## Point defects in crystals that contain tantalum and their change in volume per atom, distance to the site's neighbours and gap between filled and empty levels

For 9 point defects in crystals that contain tantalum, change in volume per atom, distance to the site's neighbours and gap between filled and empty levels were calculated with the unnamed plane-wave code at the r2SCAN level, and the results are collected below.

| crystal | crystal structure | defect | change in volume (%) | mean distance to neighbours (Å) | gap between filled and empty levels (eV) |
|---|---|---|---|---|---|
| Ta2O5 | Cmmm | 20% H | -7.5 | 1.861 | 0.0 |
| TaNbO5 | Pm | F-doped, cell of 28 atoms | 0.4 | 2.026 | 0.0 |
| TaP | I4_1md | Sc-doped, cell of 36 atoms | 0.7 | 2.572 | 0.0 |
| Sr2TaGaO6 | I4/m | F-doped, cell of 30 atoms | 1.0 | 2.148 | 0.4 |
| Y2TaNbO8 | C2 | N-doped, cell of 24 atoms | 0.7 | 1.977 | 1.2 |
| MgTa2O6 | P4_2/mnm | Ru-doped, cell of 36 atoms | -0.8 | 1.956 | 1.4 |
| YTaO4 | P2/c | 12.5% Se | 17.7 | 2.495 | 3.4 |
| Sr2TaAlO6 | Fm-3m | 16.7% S | 29.0 | 2.541 | 4.0 |
| LiTaO3 | R3c | Na-doped, cell of 40 atoms | 2.0 | 2.305 | 4.2 |

Crystals with a larger change in volume per atom mostly have a larger distance to the site's neighbours as well, though not in every case. For Na-doped LiTaO3 and Sc-doped TaP, things go the other way: Na-doped LiTaO3 leads in change in volume per atom with 2.0 % against 0.7 %, but its distance to the site's neighbours is smaller, at 2.305 Å compared with 2.572 Å. The largest change in volume per atom in the table belongs to Sr2TaAlO6 with 16.7% S, at 29.0 %, and the smallest to Ta2O5 with 20% H, at -7.5 %.